# Point defects in crystals that contain oxygen: maximum atomic spin moment and gap between filled and empty levels

We look at 9 point defects in crystals that contain oxygen. The table gives their maximum atomic spin moment and gap between filled and empty levels. The values were calculated in VASP with r2SCAN. Before these calculations, the structures had been relaxed with PBE.

```
crystal    crystal structure                                      defect  max. spin moment of an atom (μB)  gap between filled and empty levels (eV)
Ba2CaMoO6               I4/m                Mo vacancy, cell of 39 atoms                               0.8                                      0.11
Hf2VAlO8                 I-4  Hf vacancy (site 1 of 2), cell of 23 atoms                               0.7                                      0.00
Mg2GeSnO6                 R3                Sn vacancy, cell of 39 atoms                               0.6                                      0.00
AlBO3                   R-3c                  Sn-doped, cell of 40 atoms                               0.4                                      0.63
CaV2O6                  C2/m                                      25% Mo                               0.4                                      0.04
TiSi2O6                   C2                                     16.7% P                               0.4                                      1.23
NaHO                  P2_1/m            H interstitial, cell of 25 atoms                               0.3                                      1.62
Al2O3                    R3m                  Ge-doped, cell of 35 atoms                               0.3                                      0.07
SiO2                  P3_121                                     16.7% B                               0.2                                      0.00
```

Is the gap between filled and empty levels related to the maximum atomic spin moment here? The table shows no clear link. Of all the crystals, the Mo vacancy in Ba2CaMoO6 has the largest maximum atomic spin moment. It is 0.8 μB. At the other end stands SiO2 with 16.7% B, with 0.2 μB.